Crystals that contain nickel: density of states near the Fermi level, volume per atom, formation energy and density

The density of states near the Fermi level, volume per atom, formation energy and density shown below were not measured but calculated, with PBEsol in VASP 6.6.1, for 12 crystals that contain nickel.

| crystal | DOS within 0.2 eV of the Fermi level (states/eV per atom) | volume per atom (Å³) | formation energy (eV/atom) | density (g/cm³) |
|---|---|---|---|---|
| Al4NiCuRhRu (Pmm2) | 0.5 | 12.784 | -0.6745 | 7.049 |
| Ni2P (P-62m) | 0.6 | 10.764 | -0.5677 | 7.629 |
| Ti2NiMoSi4 (Pm) | 0.4 | 13.898 | -0.5480 | 5.417 |
| TaAl2CoNi2 (Amm2) | 0.6 | 12.534 | -0.4389 | 9.080 |
| Al3Ni4 (I4/mmm) | 0.6 | 11.868 | -0.4198 | 6.311 |
| Ni3Si5Bi (P3m1) | 0.3 | 15.067 | -0.3207 | 6.435 |
| In4NiPd (P4/mmm) | 0.4 | 20.324 | -0.2795 | 8.502 |
| NiSnTe2 (R-3m) | 0.6 | 23.203 | -0.1517 | 7.740 |
| NiCu3Ag2Sn2 (Pm) | 0.4 | 15.063 | -0.0137 | 9.680 |
| FeCoNi3Pd3 (P-4m2) | 1.2 | 12.239 | 0.0160 | 10.347 |
| Fe2NiRu2 (I4mm) | 1.3 | 11.922 | 0.1310 | 10.377 |
| NiRu7 (Im-3m) | 2.1 | 13.380 | 0.5994 | 11.886 |

There is a clear trend between the density and the formation energy. On the whole, the crystals with a higher density also show a higher formation energy. The comparison of Ni2P with Al3Ni4 goes against the trend. Although Ni2P has the higher density of the two, 7.629 g/cm³ rather than 6.311 g/cm³, its formation energy is lower: -0.5677 eV/atom against -0.4198 eV/atom. Of all the crystals listed, NiRu7 has the highest density (11.886 g/cm³) and Ti2NiMoSi4 the lowest (5.417 g/cm³).